**Crystals of space group Fd-3m compared by elastic constant C44, bulk modulus and Young's modulus**

None of the values below were measured. The elastic constant C44, bulk modulus and Young's modulus of these 13 crystals of space group Fd-3m were calculated with SevenNet-0 in SevenNet 0.13.0. Unlike the other columns, the mean atomic mass needs no calculation, since the formula alone fixes it.

```
crystal   C44 (GPa)  bulk modulus (GPa)  Young's modulus (GPa)  mean atomic mass (u)
Os2As2O7      88.76                 233                  224.4                 58.39
Si2Sb2O7      69.69                 233                  199.7                 37.43
Os2Sb2O7      75.88                 215                  188.8                 66.91
Y2Si2O7       99.92                 210                  270.9                 31.45
Sc2Os2O7      66.49                 207                  191.6                 52.94
Sc2Zr2O7      51.51                 175                  182.3                 34.94
Lu2Zr2O7      72.05                 174                  216.7                 58.58
Sn2Sb2O7      60.31                 163                  172.1                 53.90
Hf2Sb2O7      62.90                 160                  182.3                 64.77
Zn3O4         36.63                 147                   82.6                 37.16
Ge3As4        11.63                  66                   11.2                 73.94
CsSb2Se6       2.11                  37                    7.2                 94.47
CsMo2Se6      11.49                  35                   27.5                 88.74
```

Y2Si2O7 tops the list for Young's modulus with 270.9 GPa, while CsSb2Se6 comes last with 7.2 GPa. By and large, the higher the elastic constant C44, the higher the Young's modulus. Os2Sb2O7 and Si2Sb2O7 go against this tendency. Os2Sb2O7 has the higher elastic constant C44 (75.88 GPa against 69.69 GPa), yet its Young's modulus is lower than that of Si2Sb2O7: 188.8 GPa compared with 199.7 GPa. The 10 crystals that contain oxygen have a mean Young's modulus of 191.1 GPa, the others one of 15.3 GPa.